# Computed densities of states near the Fermi level for crystals of three elements

The table lists the densities of states near the Fermi level of 12 crystals of three elements, calculated with PBEsol in GPAW with local orbitals. All values refer to crystal structures that had been relaxed with r2SCAN in an earlier step. The mean atomic mass listed in the table is obtained from the formula and does not depend on the calculations.

| crystal | mean atomic mass (u) | DOS within 0.2 eV of the Fermi level (states/eV per atom) |
|---|---|---|
| TiTaW6 (Pmmm) | 166.5 | 0.50 |
| HfWC (P3m1) | 124.8 | 0.38 |
| LiAuSb (P4/nmm) | 108.6 | 0.48 |
| Cu3SbTe4 (I-42m) | 102.8 | 0.41 |
| TiPtGe2 (Pmc2_1) | 97.1 | 0.56 |
| Cu5PdSn2 (Pm) | 82.7 | 0.30 |
| TiTaCu6 (Pmm2) | 76.3 | 0.49 |
| AlCu2Ag (Pm) | 65.5 | 0.28 |
| Nb2MoSi6 (C222) | 50.0 | 0.32 |
| CuGeP2 (I-42d) | 49.5 | 0.49 |
| ZrTiS4 (R-3m) | 44.6 | 0.44 |
| ZrSiS4 (R-3m) | 41.3 | 0.48 |

Within this set, the density of states near the Fermi level gives no useful indication of the mean atomic mass. The mean density of states near the Fermi level is 0.50 states/eV per atom for the 4 crystals that contain titanium and 0.39 states/eV per atom for all other crystals in the table.